A table of crystals that contain titanium and their formation energy and mean nearest-neighbour distance

The table lists 14 crystals that contain titanium. For each one it gives the formation energy and mean nearest-neighbour distance. All values were calculated with revPBE in Quantum ESPRESSO.

```json
[
  {"crystal": "Ti6SiSnB (P-6)", "formation energy (eV/atom)": -0.51, "mean nearest-neighbour distance (Å)": 2.53},
  {"crystal": "TiRh (R-3m)", "formation energy (eV/atom)": -0.49, "mean nearest-neighbour distance (Å)": 2.66},
  {"crystal": "Ba2HfTiO6 (Fm-3m)", "formation energy (eV/atom)": -3.06, "mean nearest-neighbour distance (Å)": 2.21},
  {"crystal": "TiSiO4 (I-4)", "formation energy (eV/atom)": -2.84, "mean nearest-neighbour distance (Å)": 1.67},
  {"crystal": "TiNbCN (P3m1)", "formation energy (eV/atom)": -0.75, "mean nearest-neighbour distance (Å)": 2.21},
  {"crystal": "TiAl (R-3m)", "formation energy (eV/atom)": -0.20, "mean nearest-neighbour distance (Å)": 2.88},
  {"crystal": "TiRh (CsCl type)", "formation energy (eV/atom)": -0.72, "mean nearest-neighbour distance (Å)": 2.71},
  {"crystal": "TiRu (CsCl type)", "formation energy (eV/atom)": -0.74, "mean nearest-neighbour distance (Å)": 2.68},
  {"crystal": "TiNbCu2 (Pmmm)", "formation energy (eV/atom)": 0.01, "mean nearest-neighbour distance (Å)": 2.71},
  {"crystal": "TiTaCu2 (Pmmm)", "formation energy (eV/atom)": 0.04, "mean nearest-neighbour distance (Å)": 2.73},
  {"crystal": "Ba2TiNbO6 (Fm-3m)", "formation energy (eV/atom)": -2.82, "mean nearest-neighbour distance (Å)": 2.22},
  {"crystal": "Hf2TiC2N (P3m1)", "formation energy (eV/atom)": -1.17, "mean nearest-neighbour distance (Å)": 2.25},
  {"crystal": "TiCu2Mo (Pmmm)", "formation energy (eV/atom)": 0.09, "mean nearest-neighbour distance (Å)": 2.62},
  {"crystal": "TiRh (WC type)", "formation energy (eV/atom)": -0.46, "mean nearest-neighbour distance (Å)": 2.66}
]
```

The formation energy ranges from -3.06 eV/atom for Ba2HfTiO6 up to 0.09 eV/atom for TiCu2Mo. Crystals with a higher formation energy mostly have a larger mean nearest-neighbour distance as well. The rule is not strict, though. The tendency does not hold for TiCu2Mo and TiRh (CsCl type). With 0.09 eV/atom against -0.72 eV/atom, TiCu2Mo has the higher formation energy, but with 2.62 Å against 2.71 Å, its mean nearest-neighbour distance is smaller.